Density and Fermi velocity for a set of crystals of space group P3m1 that contain nitrogen

In the following table, 15 crystals of space group P3m1 that contain nitrogen are compared by their density and Fermi velocity, each value calculated with AM05 in SIESTA 5.4.2.

```json
[
  {"crystal": "NbWCN", "density (g/cm³)": 11.889, "mean Fermi velocity (×10⁵ m/s)": 3.934},
  {"crystal": "AlWN2", "density (g/cm³)": 8.981, "mean Fermi velocity (×10⁵ m/s)": 2.474},
  {"crystal": "Cu2NCl", "density (g/cm³)": 5.157, "mean Fermi velocity (×10⁵ m/s)": 2.169},
  {"crystal": "TaVN", "density (g/cm³)": 11.539, "mean Fermi velocity (×10⁵ m/s)": 4.802},
  {"crystal": "Ni2NCl", "density (g/cm³)": 5.468, "mean Fermi velocity (×10⁵ m/s)": 2.401},
  {"crystal": "GaInAsN", "density (g/cm³)": 5.901, "mean Fermi velocity (×10⁵ m/s)": 3.898},
  {"crystal": "Mn2NCl", "density (g/cm³)": 5.290, "mean Fermi velocity (×10⁵ m/s)": 1.887},
  {"crystal": "NbMoCN", "density (g/cm³)": 8.478, "mean Fermi velocity (×10⁵ m/s)": 3.436},
  {"crystal": "TaWN", "density (g/cm³)": 16.613, "mean Fermi velocity (×10⁵ m/s)": 6.411},
  {"crystal": "WMoN2", "density (g/cm³)": 11.037, "mean Fermi velocity (×10⁵ m/s)": 3.722},
  {"crystal": "AlMoN2", "density (g/cm³)": 5.652, "mean Fermi velocity (×10⁵ m/s)": 2.387},
  {"crystal": "Co2NCl", "density (g/cm³)": 5.674, "mean Fermi velocity (×10⁵ m/s)": 1.337},
  {"crystal": "TaNbN", "density (g/cm³)": 11.992, "mean Fermi velocity (×10⁵ m/s)": 6.400},
  {"crystal": "TiNbCN", "density (g/cm³)": 6.495, "mean Fermi velocity (×10⁵ m/s)": 3.281},
  {"crystal": "Ga2SbN", "density (g/cm³)": 5.949, "mean Fermi velocity (×10⁵ m/s)": 5.503}
]
```

On the whole, a higher Fermi velocity goes with a higher density in this table. For GaInAsN and AlWN2 the tendency does not hold. With 3.898 ×10⁵ m/s, the Fermi velocity of GaInAsN is higher than the 2.474 ×10⁵ m/s of AlWN2, yet its density, 5.901 g/cm³, is lower than 8.981 g/cm³. For NbWCN, the Fermi velocity is 3.934 ×10⁵ m/s and the density is 11.889 g/cm³. For GaInAsN, the Fermi velocity is nearly the same at 3.898 ×10⁵ m/s, while the density is clearly different at 5.901 g/cm³. Averaged over the 3 crystals that contain tantalum, the density is 13.381 g/cm³. For the remaining crystals the mean is 7.164 g/cm³.